For 10 crystals that contain silver, the Debye temperature, formation energy, band gap and mean nearest-neighbour distance were calculated in Quantum ESPRESSO 7.5 with PBE, and the table collects the results.

```
crystal,elastic Debye temperature (K),formation energy (eV/atom),band gap (eV),mean nearest-neighbour distance (Å)
Sc2CuAg (Heusler),304.03,-0.2655,0.000,2.902
Al2CuAg (P2/m),299.07,-0.0516,0.000,2.697
AgAu (P4/mmm),179.88,-0.0592,0.000,2.926
Co3Ag (Cu3Au type),415.49,0.3522,0.000,2.614
AgBF4 (Cmcm),178.48,-2.2889,3.130,1.606
Li4AgCl5 (I4/mmm),279.77,-1.5538,1.825,2.539
CoAg (P4/nmm),299.47,0.2278,0.000,2.570
KLi2AgF4 (I-4),251.20,-2.3569,2.656,2.047
CsKGaAgF6 (F-43m),185.93,-2.4175,2.467,2.231
LiAgO (P4/mmm),341.45,-0.9044,0.000,2.101
```

A larger band gap tended to go with a lower Debye temperature. A counterexample was Li4AgCl5 compared with AgAu. Its band gap of 1.825 eV exceeded the 0.000 eV of AgAu, but its Debye temperature of 279.77 K was higher than the 179.88 K of AgAu. Taken as a group, the 3 crystals that contain fluorine averaged 205.20 K in Debye temperature, the remaining ones 302.74 K. For Debye temperature, the extremes were Co3Ag at 415.49 K and AgBF4 at 178.48 K.